For 18 crystals that contain tellurium I computed the maximum instantaneous d-shell moment and maximum lasting d-shell moment with PBEsol+DMFT in w2dynamics 1.1.5 on the bands of Quantum ESPRESSO 7.5. The table gives the results. All structures come from an earlier relaxation with r2SCAN+D3(BJ). The DMFT results are for the paramagnetic state at 600 K. I list the mean atomic mass for reference. It comes from the formula, not from the calculations.

```json
[
  {"crystal": "PdTe2 (CdI2 type)", "mean atomic mass (u)": 121, "max. instantaneous moment of a d shell (μB)": 0.81, "max. lasting moment of a d shell (μB)": 0.03},
  {"crystal": "PdTeSe (P3m1)", "mean atomic mass (u)": 104, "max. instantaneous moment of a d shell (μB)": 0.87, "max. lasting moment of a d shell (μB)": 0.04},
  {"crystal": "TiTeSe (P2_1/m)", "mean atomic mass (u)": 85, "max. instantaneous moment of a d shell (μB)": 1.51, "max. lasting moment of a d shell (μB)": 0.09},
  {"crystal": "TiPtTe4 (P2/m)", "mean atomic mass (u)": 126, "max. instantaneous moment of a d shell (μB)": 1.55, "max. lasting moment of a d shell (μB)": 0.28},
  {"crystal": "Ti4Te5S3 (Cm)", "mean atomic mass (u)": 77, "max. instantaneous moment of a d shell (μB)": 1.55, "max. lasting moment of a d shell (μB)": 0.12},
  {"crystal": "TiGeTe6 (C2/m)", "mean atomic mass (u)": 111, "max. instantaneous moment of a d shell (μB)": 1.58, "max. lasting moment of a d shell (μB)": 0.07},
  {"crystal": "TiTe3 (P2_1/m)", "mean atomic mass (u)": 108, "max. instantaneous moment of a d shell (μB)": 1.58, "max. lasting moment of a d shell (μB)": 0.04},
  {"crystal": "MoTe2 (P2_1/m)", "mean atomic mass (u)": 117, "max. instantaneous moment of a d shell (μB)": 1.76, "max. lasting moment of a d shell (μB)": 0.09},
  {"crystal": "NbTe2 (R3m)", "mean atomic mass (u)": 116, "max. instantaneous moment of a d shell (μB)": 1.76, "max. lasting moment of a d shell (μB)": 0.30},
  {"crystal": "HfNb2Te6 (P-31m)", "mean atomic mass (u)": 126, "max. instantaneous moment of a d shell (μB)": 1.78, "max. lasting moment of a d shell (μB)": 0.25},
  {"crystal": "Hf2NbTe6 (P-31m)", "mean atomic mass (u)": 135, "max. instantaneous moment of a d shell (μB)": 1.79, "max. lasting moment of a d shell (μB)": 0.41},
  {"crystal": "VTe2 (P6_3/mmc)", "mean atomic mass (u)": 102, "max. instantaneous moment of a d shell (μB)": 2.01, "max. lasting moment of a d shell (μB)": 0.80},
  {"crystal": "NbTe2 (Pa-3)", "mean atomic mass (u)": 116, "max. instantaneous moment of a d shell (μB)": 2.10, "max. lasting moment of a d shell (μB)": 1.28},
  {"crystal": "Hf2VTe2S4 (C2/m)", "mean atomic mass (u)": 88, "max. instantaneous moment of a d shell (μB)": 2.28, "max. lasting moment of a d shell (μB)": 1.75},
  {"crystal": "Ti2VTe2S4 (C2/m)", "mean atomic mass (u)": 59, "max. instantaneous moment of a d shell (μB)": 2.45, "max. lasting moment of a d shell (μB)": 1.99},
  {"crystal": "HfTiVTe2S4 (Cm)", "mean atomic mass (u)": 73, "max. instantaneous moment of a d shell (μB)": 2.50, "max. lasting moment of a d shell (μB)": 2.10},
  {"crystal": "VPtTe4 (P2/m)", "mean atomic mass (u)": 126, "max. instantaneous moment of a d shell (μB)": 2.54, "max. lasting moment of a d shell (μB)": 2.03},
  {"crystal": "VPt2Te3Se3 (P3m1)", "mean atomic mass (u)": 118, "max. instantaneous moment of a d shell (μB)": 2.57, "max. lasting moment of a d shell (μB)": 2.10}
]
```

- VPt2Te3Se3 has the largest maximum instantaneous d-shell moment in the table (2.57 μB), and PdTe2 has the smallest maximum instantaneous d-shell moment (0.81 μB).
- Most crystals with a larger maximum lasting d-shell moment also have a larger maximum instantaneous d-shell moment.
- Compared with MoTe2, TiPtTe4 has a larger maximum lasting d-shell moment (0.28 μB against 0.09 μB) and still a maximum instantaneous d-shell moment that is smaller (1.55 μB against 1.76 μB).
- I find a further exception in TiTe3 and TiTeSe. For TiTe3 I get a maximum lasting d-shell moment of 0.04 μB and a maximum instantaneous d-shell moment of 1.58 μB, whereas TiTeSe, with the larger maximum lasting d-shell moment of 0.09 μB, has a maximum instantaneous d-shell moment of 1.51 μB, which is smaller.
- The 6 crystals that contain vanadium have a mean maximum instantaneous d-shell moment of 2.39 μB, the others one of 1.55 μB.